For 15 crystals of space group P-6m2 that contain nitrogen, the Young's modulus and density were calculated in UPET at the PET-MAD-S 1.6 level and are listed in the table. Calculations of this kind do not show whether all of these crystals can be made. Some exist only on paper.

```
crystal	Young's modulus (GPa)	density (g/cm³)
Sc5GaN6	183.1	4.040
Mg2MoN2F	162.4	4.740
ScV2IN2	180.6	5.941
TiNb5N6	438.9	7.855
TiMo3N4	424.4	8.185
ZrMo3N4	411.2	8.528
Nb2Mo3N5	348.1	8.668
Zr3HfN4	410.2	8.864
HfNb3N4	438.4	9.792
TaNb3N4	439.5	10.030
HfMo3N4	365.8	10.487
ZrHfN2	412.4	10.498
ZrHf2NbN4	424.9	10.865
TiW2CN2	475.7	12.471
Ta2NbN3	523.0	12.754
```

The Young's modulus is highest for Ta2NbN3 and lowest for Mg2MoN2F, with values of 523.0 GPa and 162.4 GPa. The Young's modulus and the density tend to rise together: where the Young's modulus is higher, the density is usually higher. The tendency does not hold for TiNb5N6 and HfMo3N4. With a Young's modulus of 438.9 GPa against 365.8 GPa, TiNb5N6 still has a density of 7.855 g/cm³, which is lower than the 10.487 g/cm³ of HfMo3N4. The mean Young's modulus is 435.5 GPa for the 6 crystals that contain niobium and 336.2 GPa for all others.